**Formation energy, mean nearest-neighbour distance and density for a set of crystals of space group P-6m2**

For 9 crystals of space group P-6m2, the table gives the formation energy, mean nearest-neighbour distance and density as calculated with PBE+D3(BJ). The calculations were run in VASP 6.6.1.

| crystal | formation energy (eV/atom) | mean nearest-neighbour distance (Å) | density (g/cm³) |
|---|---|---|---|
| MoSnTe2Se2 | -0.28 | 2.8986 | 7.2 |
| TaWTe2S2 | -0.61 | 2.6009 | 9.0 |
| TaWMo2S8 | -1.02 | 2.4176 | 6.4 |
| VBiS4 | -0.32 | 2.5684 | 5.4 |
| Mo2TeS3 | -0.77 | 2.4840 | 6.1 |
| MgCuS2 | -0.62 | 2.3278 | 3.3 |
| AlAuTe2 | 0.17 | 2.6822 | 6.3 |
| CrMoS4 | -0.89 | 2.3407 | 4.7 |
| NbSbO4 | -1.42 | 2.1302 | 5.9 |

The density ranges from 3.3 g/cm³ for MgCuS2 to 9.0 g/cm³ for TaWTe2S2. Crystals with a larger mean nearest-neighbour distance mostly have a higher density as well. This does not hold for VBiS4 and TaWMo2S8. Although VBiS4 has a larger mean nearest-neighbour distance, 2.5684 Å against 2.4176 Å, its density of 5.4 g/cm³ is lower than the 6.4 g/cm³ of TaWMo2S8. The same happens with CrMoS4 and NbSbO4. Although CrMoS4 has a larger mean nearest-neighbour distance than NbSbO4 (2.3407 Å versus 2.1302 Å), it has a density of 4.7 g/cm³, which is lower than the 5.9 g/cm³ found for NbSbO4. For the 4 crystals that contain tellurium, the average density is 7.2 g/cm³. For all the others it is 5.1 g/cm³.